Calculated birefringence and density of crystals of four elements

This table covers 17 crystals of four elements. Its columns give the birefringence and density, computed with PBEsol using the unnamed plane-wave code. The mean atomic mass is given by the composition. The calculations do not produce it.

```
crystal     structure  birefringence, extraordinary less ordinary index  density (g/cm³)  mean atomic mass (u)
Zr2HfTiO8       I-42m                                           -0.1490            6.838                 44.73
KLiTa2O6        Fm-3m                                            0.0000            6.750                 50.39
Cd2SiGeO6          R3                                            0.0552            6.457                 42.15
MgTaNbO6      P-42_1m                                            0.0989            6.392                 43.79
NaZr2BiO6          R3                                           -0.1036            6.278                 51.04
K2TaNbO6        Fm-3m                                            0.0000            5.874                 44.80
YGaCO          P6_3mc                                           -0.3518            5.758                 46.66
LuScAs2O8       I-4m2                                            0.1591            5.721                 41.48
Sr2ZrTiO6        I4/m                                            0.0198            5.361                 41.03
AlGaI6O18          P3                                           -0.0822            5.232                 44.08
Ca2TiSnO6       Fm-3m                                            0.0000            4.683                 34.27
Li3AlGa2O6      P-31m                                           -0.1269            4.458                 23.60
MgAlGaSe4         I-4                                            0.0595            4.144                 62.41
Cs2LiYCl6       Fm-3m                                            0.0000            3.431                 57.44
ScAlBN3          P3m1                                           -0.1099            3.414                 20.79
Be2AlCuS4       I-42m                                            0.0201            3.060                 29.60
CuCSN             R3m                                            0.5783            3.041                 30.41
```

Does the density follow the birefringence? In this table, not in any clear way. In the table, CuCSN has the highest birefringence. That value is 0.5783. At the other end sits YGaCO, with -0.3518.

Sr2ZrTiO6 and Be2AlCuS4 almost match in birefringence: 0.0198 against 0.0201. In density they differ clearly: 5.361 g/cm³ against 3.060 g/cm³. Now split the table. 4 crystals contain gallium. Their mean birefringence is -0.1254. The others average 0.0438.